## Volume per atom, density and density of states near the Fermi level for a set of crystals that contain carbon

For 9 crystals that contain carbon, the volume per atom, density and density of states near the Fermi level were calculated with r2SCAN+SOC, using the unnamed code, and the results are collected in the following table. Of the quantities listed, only the mean atomic mass is independent of the calculations, since it is fixed by the formula.

```
crystal    structure  volume per atom (Å³)  mean atomic mass (u)  density (g/cm³)  DOS within 0.2 eV of the Fermi level (states/eV per atom)
Ti4CN3          Cmmm                  9.63                    31            5.290                                                        0.4
Ta2VCN2           Pm                 10.86                    75           11.540                                                        0.3
Ta2Nb2CN3       P3m1                 11.03                    75           11.327                                                        0.5
NbSiC         P4/nmm                 11.90                    44            6.188                                                        0.4
ZrHfC2          R-3m                 12.76                    73            9.556                                                        0.1
ZrHfC2        P4/mmm                 12.76                    73            9.553                                                        0.1
Ta3C2          P-3m1                 12.78                   113           14.726                                                        0.5
Ta2C       CdI2 type                 13.78                   125           15.014                                                        0.2
Hf2InC      P6_3/mmc                 17.55                   121           11.446                                                        0.2
```

Within this set, the largest volume per atom belongs to Hf2InC (17.55 Å³), while the smallest volume per atom is found for Ti4CN3 (9.63 Å³). The table shows a broad tendency for the mean atomic mass to follow the volume per atom: where the volume per atom is larger, the mean atomic mass is usually higher too. One departure concerns NbSiC and Ta2VCN2. With a volume per atom of 11.90 Å³, NbSiC exceeds Ta2VCN2 (10.86 Å³), while its mean atomic mass, at 44 u, is lower than that of Ta2VCN2, at 75 u. A similar exception is presented by ZrHfC2 (R-3m) and Ta2Nb2CN3. Of the two, ZrHfC2 (R-3m) has the larger volume per atom (12.76 Å³ and 11.03 Å³, respectively), while its mean atomic mass of 73 u is nonetheless lower than the value of 75 u obtained for Ta2Nb2CN3. A similar volume per atom does not guarantee a similar mean atomic mass: ZrHfC2 (R-3m) and Ta3C2, at 12.76 Å³ and 12.78 Å³, have a mean atomic mass of 73 u and 113 u respectively. The mean volume per atom is 10.51 Å³ among the 3 crystals that contain nitrogen and 13.59 Å³ among those that do not.